Calculations with PBEsol+D3(BJ), run in GPAW, supplied the Fermi velocity and density of states near the Fermi level of the 7 crystals of space group R3m collected in the table below. The geometry of each crystal came from an earlier relaxation with PBEsol, a method other than the one used for the values here. The mean atomic mass shown alongside follows from the formula alone and is not a calculated result.

| crystal | mean Fermi velocity (×10⁵ m/s) | DOS within 0.2 eV of the Fermi level (states/eV per atom) | mean atomic mass (u) |
|---|---|---|---|
| HgGeSb2 | 4.8 | 0.327 | 129 |
| MgPbSeC | 2.7 | 0.252 | 81 |
| SiPbAs2 | 6.6 | 0.453 | 96 |
| TlAgSe2 | 3.4 | 0.287 | 118 |
| GePbAs2 | 7.1 | 0.407 | 107 |
| SnPbAs2 | 6.2 | 0.475 | 119 |
| ZnSiAs2 | 4.3 | 0.158 | 61 |

At one end of the range stands GePbAs2, whose Fermi velocity of 7.1 ×10⁵ m/s is the highest here. At the other end is MgPbSeC, with 2.7 ×10⁵ m/s. There is a general trend linking the two properties. Crystals whose Fermi velocity is higher mostly have a density of states near the Fermi level that is higher too. The comparison between GePbAs2 and SnPbAs2 breaks the pattern. The Fermi velocity is 7.1 ×10⁵ m/s for GePbAs2 and 6.2 ×10⁵ m/s for SnPbAs2, but the density of states near the Fermi level of GePbAs2, 0.407 states/eV per atom, is lower than the 0.475 states/eV per atom found for SnPbAs2. Replacing a single element with the next one down its group does not change the Fermi velocity in one consistent direction: SiPbAs2 6.6 ×10⁵ m/s, GePbAs2 7.1 ×10⁵ m/s, SnPbAs2 6.2 ×10⁵ m/s.